For 11 crystals of space group Fm-3m, the lattice parameter a and formation energy were calculated with r2SCAN+rVV10, using VASP, and are given in the following table. The mean atomic mass is determined by the formula alone and requires no calculation.

```
crystal,mean atomic mass (u),a (Å),formation energy (eV/atom)
NbMo3,95.19,6.36,-0.09
VMo3,84.70,6.21,-0.11
TiMo3,83.93,6.29,-0.11
TaMo3,117.20,6.36,-0.12
AlIr7,171.57,7.67,-0.24
AlPt7,174.07,7.83,-0.35
TiRh7,96.03,7.61,-0.35
TiIr7,174.18,7.70,-0.41
Mg2Sc6N,36.93,9.12,-0.52
Sr2ZnWO6,52.05,7.94,-2.76
Ba2ZnWO6,61.99,8.10,-2.79
```

The highest formation energy in the table belongs to NbMo3, with -0.09 eV/atom, and the lowest to Ba2ZnWO6, with -2.79 eV/atom. The formation energy and the lattice parameter a tend to move in opposite directions across the table. The tendency does not hold for NbMo3 and VMo3. With a formation energy of -0.09 eV/atom, NbMo3 exceeds VMo3 (-0.11 eV/atom), but the lattice parameter a of NbMo3, 6.36 Å, is larger than that of VMo3, 6.21 Å. Of the crystals listed, 4 contain molybdenum. Their mean formation energy is -0.11 eV/atom, while that of the others is -1.06 eV/atom.